Calculated formation energy, elastic constant C12, volume per atom and longitudinal speed of sound of crystals that contain aluminium

Listed here are 7 crystals that contain aluminium together with their formation energy, elastic constant C12, volume per atom and longitudinal speed of sound. The calculations used LDA as implemented in CP2K.

| crystal | formation energy (eV/atom) | C12 (GPa) | volume per atom (Å³) | longitudinal speed of sound (km/s) |
|---|---|---|---|---|
| Sc2AlN3 (P-3m1) | -2.100 | 129.12 | 9.949 | 10.13 |
| AlGaS3 (R3c) | -0.979 | 80.00 | 17.147 | 6.69 |
| Al2GaAs2P (I-4m2) | -0.480 | 30.33 | 21.482 | 5.98 |
| Al3SbAs2 (P3m1) | -0.365 | 40.49 | 24.273 | 5.41 |
| Al2SbAs (R3m) | -0.311 | 38.33 | 25.290 | 5.21 |
| AlIn2As3 (P3m1) | -0.284 | 42.28 | 25.773 | 4.54 |
| AlIn2Bi3 (P3m1) | 0.017 | 29.29 | 34.616 | 3.10 |

Crystals with a higher formation energy mostly have a lower elastic constant C12. AlIn2As3 and Al2GaAs2P go against this: AlIn2As3 has the higher formation energy of the two (-0.284 eV/atom against -0.480 eV/atom), yet its elastic constant C12 is higher, 42.28 GPa against 30.33 GPa. With LDA, calculated volumes usually come out slightly small, so the densities are slightly high.